For 6 crystals of space group C222, the table gives the mean nearest-neighbour distance and lattice parameter b calculated with CHGNet 0.3.0 in the chgnet package.

| crystal | mean nearest-neighbour distance (Å) | b (Å) |
|---|---|---|
| Ta2NbSi6 | 2.5815 | 8.3538 |
| ZrHfTa2O8 | 2.0405 | 10.3310 |
| TiV3O8 | 1.9375 | 9.6696 |
| HfTi3O8 | 1.9579 | 9.9387 |
| Ti3NbO8 | 1.9664 | 9.7852 |
| ZrHfSi2O8 | 1.8495 | 9.9073 |

For this set of crystals, mean nearest-neighbour distance and lattice parameter b vary without any clear connection. Mean nearest-neighbour distance ranges from 1.8495 Å for ZrHfSi2O8 to 2.5815 Å for Ta2NbSi6.